The following table gives calculated values of density of states near the Fermi level and work function for 6 films that contain oxygen. The calculations were carried out in Quantum ESPRESSO 7.5 at the PBE+D2 level. All calculations start from crystal structures that had been relaxed beforehand with PBEsol.

| crystal | crystal structure | film | DOS within 0.2 eV of the Fermi level (states/eV per atom) | work function (eV) |
|---|---|---|---|---|
| VO2(001) | rutile | 7.0 Å | 0.453 | 4.66 |
| RuO2(001) | rutile | 4.6 Å | 0.658 | 4.39 |
| MgFeCoO3(001) | – | 13 Å, Co at the surface | 0.673 | 3.88 |
| V2O3(0001) | R-3c | 9.5 Å | 0.541 | 3.25 |
| MgFe2O3(001) | – | 13 Å, Fe at the surface | 0.510 | 3.18 |
| Ti3O2(10-11) | R-3c | 8.4 Å | 0.634 | 2.89 |

Sorting the crystals by work function does not bring their density of states near the Fermi level into any recognizable order.